Calculated effective electron mass and effective hole mass are tabulated for 11 crystals of space group P3m1. Calculations were done with WC in FLEUR. The geometries used here come from an earlier relaxation with PBE. The mean atomic mass is given by the chemical formula alone and was not calculated.

| crystal | electron mass (mₑ) | mean atomic mass (u) | hole mass (mₑ) |
|---|---|---|---|
| Ga5InAs3P3 | 0.030 | 65.1 | 0.077 |
| Al2GaAs3 | 0.060 | 58.1 | 0.151 |
| ZnSiN2 | 0.213 | 30.4 | 0.590 |
| LuBiO3 | 0.377 | 86.4 | 0.555 |
| AlIn2AsP2 | 0.056 | 65.6 | 0.132 |
| ZnPbTeSe | 0.386 | 119.8 | 0.376 |
| ScAl2GaN4 | 0.256 | 28.1 | 0.651 |
| GaAlN2 | 0.222 | 31.2 | 0.643 |
| TiSiC2 | 0.897 | 25.0 | 0.688 |
| Sc2InBN4 | 0.230 | 33.9 | 0.554 |
| ZnBeTeSe | 0.137 | 70.2 | 0.312 |

A tendency is seen: as the effective hole mass rises, the effective electron mass mostly rises with it. Against this trend, the effective electron mass of GaAlN2 (0.222 mₑ) is smaller than that of ZnPbTeSe (0.386 mₑ), even though the effective hole mass of GaAlN2 (0.643 mₑ) is larger than that of ZnPbTeSe (0.376 mₑ).